Defect formation energy, maximum shift of a host atom and outward shift of the neighbours computed for cadmium vacancies in crystals that contain sulfur

The table lists defect formation energy, maximum shift of a host atom and outward shift of the neighbours for 13 cadmium vacancies in crystals that contain sulfur, calculated with PET-OMat-S in UPET.

<table>
<tr><th>crystal</th><th>crystal structure</th><th>defect</th><th>defect formation energy (eV)</th><th>max. shift of a host atom (Å)</th><th>mean outward shift of neighbours (Å)</th></tr>
<tr><td>Cd3TeSeS</td><td>Imm2</td><td>Cd vacancy (next to 2 S and 2 Se), cell of 29 atoms</td><td>3.02</td><td>0.23</td><td>-0.110</td></tr>
<tr><td>Cd2SeS</td><td>Pm</td><td>Cd vacancy (site 2 of 8), cell of 31 atoms</td><td>3.61</td><td>0.10</td><td>-0.006</td></tr>
<tr><td>Cd5HgSeS5</td><td>P31m</td><td>Cd vacancy (next to 4 S), cell of 35 atoms</td><td>3.52</td><td>0.18</td><td>-0.102</td></tr>
<tr><td>Ga2CdS4</td><td>I-4</td><td>Cd vacancy, cell of 34 atoms</td><td>3.72</td><td>0.19</td><td>-0.177</td></tr>
<tr><td>MgZnCd2TeS3</td><td>Pm</td><td>Cd vacancy (next to 3 S and 1 Te), cell of 31 atoms</td><td>3.07</td><td>0.24</td><td>-0.146</td></tr>
<tr><td>ZnCd3Te2S2</td><td>Cmm2</td><td>Cd vacancy (site 1 of 2), cell of 31 atoms</td><td>2.17</td><td>0.53</td><td>-0.223</td></tr>
<tr><td>Cd4Hg2Se5S</td><td>P3m1</td><td>Cd vacancy (site 4 of 4), cell of 35 atoms</td><td>2.95</td><td>0.25</td><td>-0.166</td></tr>
<tr><td>ZnCd3Se3S</td><td>R3m</td><td>Cd vacancy, cell of 31 atoms</td><td>3.24</td><td>0.23</td><td>-0.161</td></tr>
<tr><td>MgCdS2</td><td>P3m1</td><td>Cd vacancy, cell of 35 atoms</td><td>4.02</td><td>0.12</td><td>-0.068</td></tr>
<tr><td>CdZnS2</td><td>P3m1</td><td>Cd vacancy (site 3 of 4), cell of 47 atoms</td><td>3.36</td><td>0.18</td><td>-0.156</td></tr>
<tr><td>Cd2HgS3</td><td>P3m1</td><td>Cd vacancy (site 2 of 2), cell of 23 atoms</td><td>3.79</td><td>0.14</td><td>-0.034</td></tr>
<tr><td>Cd6Te2SeS3</td><td>P3m1</td><td>Cd vacancy (site 5 of 6), cell of 35 atoms</td><td>2.77</td><td>0.28</td><td>-0.027</td></tr>
<tr><td>Cd5Se4S</td><td>Imm2</td><td>Cd vacancy (next to 4 Se), cell of 29 atoms</td><td>3.31</td><td>0.22</td><td>-0.166</td></tr>
</table>

The defect formation energy ranges from 2.17 eV for the Cd vacancy in ZnCd3Te2S2 to 4.02 eV for the Cd vacancy in MgCdS2. A larger maximum shift of a host atom tends to go with a lower defect formation energy in this set.

Counterexample: the Cd vacancy in Cd2HgS3, maximum shift of a host atom 0.14 Å, defect formation energy 3.79 eV, against the Cd vacancy in Cd2SeS, maximum shift of a host atom 0.10 Å, defect formation energy 3.61 eV. The maximum shift of a host atom is larger for the Cd vacancy in Cd2HgS3, the defect formation energy higher. 4 entries contain tellurium. Their defect formation energy averages 2.76 eV, compared with 3.50 eV for the others. The defects carry no charge. Each energy assumes atoms are exchanged with the pure elements.